Surface energy and mean nearest-neighbour distance of films that contain barium

Each row of the table is one of 12 films that contain barium. The columns give the surface energy and mean nearest-neighbour distance from PET-MAD-S 1.6 calculations. UPET was used for all of them.

```
crystal,crystal structure,film,surface energy (J/m²),mean nearest-neighbour distance (Å)
BaAg2SnSe4(010),I222,3.9 Å,0.266,2.607
Ba2N(10-11),R-3m,13.4 Å,0.306,2.646
BaS(001),rock salt,9.6 Å,0.391,3.158
BaClF(100),P4/nmm,8.9 Å,0.492,2.750
BaSrF4(11-20),R-3m,4.3 Å,0.500,2.425
BaCu(10-10),P6_3/mmc,3.9 Å,0.650,2.679
BaZn2P2(101),I4/mmm,3.8 Å,0.678,2.486
Ba2ZnAsN(010),P2_1/m,8.3 Å,0.758,2.240
BaPtSb(11-20),P-6m2,6.9 Å,0.779,2.882
BaPdAs(11-20),P-6m2,6.5 Å,0.841,2.740
BaMo3Te3(0001),P6_3/m,6.8 Å,0.872,2.801
BaRh2AsP(100),I4mm,5.9 Å,1.092,2.526
```

The mean nearest-neighbour distance and the surface energy show no clear relation in this table. BaClF(100) and BaPdAs(11-20) have nearly the same mean nearest-neighbour distance: 2.750 Å and 2.740 Å. Their surface energy differs clearly: 0.492 J/m² against 0.841 J/m². Of all crystals in the table, BaS(001) has the largest mean nearest-neighbour distance, at 3.158 Å. The smallest mean nearest-neighbour distance belongs to Ba2ZnAsN(010), at 2.240 Å.